For 16 crystals that contain lanthanum, the table gives the formation energy, mean nearest-neighbour distance and density obtained from PBEsol calculations in VASP. From the formula alone follows the mean atomic mass, which is therefore not a calculated quantity.

| crystal | formation energy (eV/atom) | mean nearest-neighbour distance (Å) | density (g/cm³) | mean atomic mass (u) |
|---|---|---|---|---|
| La2YScO6 (P-3m1) | −3.227 | 2.278 | 5.326 | 51 |
| LaGaO3 (R-3c) | −2.811 | 2.060 | 7.283 | 51 |
| La2InNi2 (P4/mbm) | −0.444 | 2.781 | 7.862 | 102 |
| LaTaCd2N4 (I-4m2) | −0.491 | 2.207 | 8.919 | 75 |
| La2Ti3NiO10 (I-4m2) | −3.002 | 1.972 | 5.747 | 40 |
| LaScTiBiO6 (Pm) | −2.875 | 1.998 | 6.338 | 54 |
| La3ZnAg2 (P-3m1) | −0.236 | 3.192 | 7.406 | 116 |
| LaRu3SiGe (P6_3/mmc) | −0.532 | 2.585 | 8.971 | 90 |
| LiLaBi2 (P4/nmm) | −0.788 | 3.055 | 8.611 | 141 |
| Li2LaIn (Heusler) | −0.331 | 3.044 | 5.119 | 67 |
| LaCeFe2Si2 (P4mm) | −0.641 | 2.511 | 6.740 | 74 |
| La2FeCoO6 (P-1) | −2.465 | 2.009 | 7.269 | 49 |
| LaZn (CsCl type) | −0.283 | 3.194 | 6.763 | 102 |
| CaLa2TiO6 (R-3) | −3.381 | 2.071 | 5.723 | 46 |
| LaIrGe3 (I4mm) | −0.773 | 2.579 | 9.319 | 110 |
| LaGa2Co (Cmcm) | −0.507 | 2.589 | 7.376 | 84 |

Where the density is higher, the mean atomic mass is usually higher too. With a density of 8.971 g/cm³, LaRu3SiGe exceeds La3ZnAg2 (7.406 g/cm³) in this respect, yet the mean atomic mass of LaRu3SiGe, 90 u, is lower than that of La3ZnAg2, 116 u. The lower density of La3ZnAg2 comes from its volume per atom of 26.078 Å³, compared with 16.746 Å³ for LaRu3SiGe. This outweighs the greater mass of its atoms.